This table collects the calculated defect formation energy, outward shift of the neighbours and maximum shift of a host atom of 16 point defects in crystals that contain yttrium. VASP serves for all calculations, which use LDA.

| crystal | crystal structure | defect | defect formation energy (eV) | mean outward shift of neighbours (Å) | max. shift of a host atom (Å) |
|---|---|---|---|---|---|
| YScSi2O7 | C2 | Si vacancy, cell of 32 atoms | 13.9 | -0.2 | 1.375 |
| LaYTa2O8 | C2 | O vacancy (site 4 of 4), cell of 23 atoms | 7.0 | -0.1 | 0.283 |
| Li2Y | cubic Laves | Li vacancy, cell of 23 atoms | 1.0 | -0.1 | 0.096 |
| YPt2 | cubic Laves | Y vacancy, cell of 23 atoms | 2.6 | -0.1 | 0.478 |
| YScN2 | C2/m | Sc-on-Y antisite (site 2 of 2), cell of 24 atoms | -0.5 | -0.1 | 0.061 |
| YNbO4 | P2_1 | O vacancy (next to 2 Nb, 4 O and 2 Y), cell of 23 atoms | 5.9 | -0.1 | 0.202 |
| YScInN3 | P3m1 | Sc-on-In antisite, cell of 24 atoms | -4.3 | 0.0 | 0.057 |
| YAl2In2N5 | R3m | N vacancy (next to 6 In), cell of 39 atoms | 2.0 | 0.0 | 0.026 |
| YSc4InN6 | Cmmm | N vacancy (site 1 of 4), cell of 23 atoms | 2.3 | 0.0 | 0.102 |
| YSc2N3 | P4/mmm | Y-on-Sc antisite (site 3 of 3), cell of 48 atoms | 0.7 | 0.1 | 0.086 |
| YSc2AlN4 | P2/m | N vacancy (next to 1 Al, 3 Sc and 2 Y), cell of 31 atoms | 3.7 | 0.1 | 0.150 |
| Y3ScO6 | R3 | O vacancy (site 1 of 2), cell of 29 atoms | 7.3 | 0.1 | 0.118 |
| YPtBi | half-Heusler | Bi vacancy, cell of 23 atoms | 3.6 | 0.1 | 0.095 |
| YSc5N6 | P-3m1 | Sc vacancy (site 2 of 3), cell of 35 atoms | 10.2 | 0.2 | 0.163 |
| LaYO3 | P3m1 | La vacancy, cell of 29 atoms | 13.2 | 0.3 | 0.615 |
| YScTa2O8 | P2 | Ta vacancy (site 2 of 2), cell of 23 atoms | 18.5 | 0.3 | 0.547 |

The largest maximum shift of a host atom belongs to the Si vacancy in YScSi2O7 (1.375 Å) and the smallest maximum shift of a host atom to the N vacancy in YAl2In2N5 (0.026 Å). The defect formation energy and the maximum shift of a host atom follow a common trend: where the defect formation energy is higher, the maximum shift of a host atom is usually larger too. The trend does not hold for the O vacancy in Y3ScO6 and the Y vacancy in YPt2. Although the defect formation energy of the O vacancy in Y3ScO6 is higher (7.3 eV against 2.6 eV), its maximum shift of a host atom is smaller (0.118 Å against 0.478 Å). We split the table into the 6 crystals that contain oxygen and the others. Their mean maximum shift of a host atom is 0.523 Å and 0.131 Å, respectively.

All defects are neutral, and their energies refer to atoms exchanged with the pure elements.